The table lists mean nearest-neighbour distance, electron affinity, band gap and surface energy for 7 films that contain nitrogen. All values were calculated with PBEsol in VASP.

```json
[
  {"crystal": "YScAlN3(11-20)", "crystal structure": "P3m1", "film": "8.0 Å", "mean nearest-neighbour distance (Å)": 2.0606, "electron affinity (eV)": 2.52, "band gap (eV)": 0.687, "surface energy (J/m²)": 2.286},
  {"crystal": "BN(10-10)", "crystal structure": "wurtzite", "film": "11.0 Å", "mean nearest-neighbour distance (Å)": 1.5097, "electron affinity (eV)": 2.72, "band gap (eV)": 3.758, "surface energy (J/m²)": 2.294},
  {"crystal": "ScAlN2(11-20)", "crystal structure": "R-3m", "film": "9.1 Å", "mean nearest-neighbour distance (Å)": 1.9929, "electron affinity (eV)": 2.95, "band gap (eV)": 0.828, "surface energy (J/m²)": 2.805},
  {"crystal": "Sc3AlInN5(110)", "crystal structure": "I4mm", "film": "4.4 Å", "mean nearest-neighbour distance (Å)": 2.0842, "electron affinity (eV)": 3.13, "band gap (eV)": 0.690, "surface energy (J/m²)": 1.118},
  {"crystal": "YSc4N5(100)", "crystal structure": "C2/m", "film": "18.6 Å", "mean nearest-neighbour distance (Å)": 2.1606, "electron affinity (eV)": 3.61, "band gap (eV)": 0.239, "surface energy (J/m²)": 3.082},
  {"crystal": "CdSiN2(11-20)", "crystal structure": "R3m", "film": "6.3 Å", "mean nearest-neighbour distance (Å)": 1.8100, "electron affinity (eV)": 4.59, "band gap (eV)": 0.723, "surface energy (J/m²)": 0.587},
  {"crystal": "ZnGeN2(11-20)", "crystal structure": "R3m", "film": "4.8 Å", "mean nearest-neighbour distance (Å)": 1.8243, "electron affinity (eV)": 5.04, "band gap (eV)": 0.612, "surface energy (J/m²)": 1.456}
]
```

Sorting by mean nearest-neighbour distance roughly reverses the order by band gap. The crystals with a larger mean nearest-neighbour distance mostly show a smaller band gap. The trend fails for Sc3AlInN5(110) and ZnGeN2(11-20). By mean nearest-neighbour distance, Sc3AlInN5(110) is ahead: 2.0842 Å against 1.8243 Å. By band gap, the result is larger for Sc3AlInN5(110): 0.690 eV against 0.612 eV. The largest band gap belongs to BN(10-10), at 3.758 eV. The smallest belongs to YSc4N5(100), at 0.239 eV.